### Calculated band gap, volume per atom and density of crystals that contain oxygen

The table lists the band gap, volume per atom and density of 9 crystals that contain oxygen, which we calculate with HSE12s in VASP. The column of mean atomic masses needs no calculation, since the formula fixes it.

```
crystal	structure	mean atomic mass (u)	band gap (eV)	volume per atom (Å³)	density (g/cm³)
HfPbO3	R3m	86.7	4.28	14.051	10.25
SnPbO3	R3m	74.8	2.99	13.609	9.12
PbTiO3	R3m	60.6	3.52	12.239	8.22
CdO	P6_3/mmc	64.2	1.38	15.318	6.96
ZnCdO2	P-6m2	52.4	1.50	13.544	6.43
ZnO	P6_3/mmc	40.7	3.09	11.348	5.95
Ca3GeO	Pm-3m	41.8	0.49	21.037	3.30
Ca6SiGeO2	Fm-3m	37.3	0.47	20.923	2.96
Ca3SiO	Pm-3m	32.9	0.46	20.831	2.62
```

The band gap tends to rise with the density: where the density is higher, the band gap is mostly larger too. CdO and ZnO go against this tendency. The density of CdO is higher (6.96 g/cm³ against 5.95 g/cm³), yet its band gap is smaller (1.38 eV against 3.09 eV). The band gap is largest for HfPbO3, at 4.28 eV, and smallest for Ca3SiO, at 0.46 eV.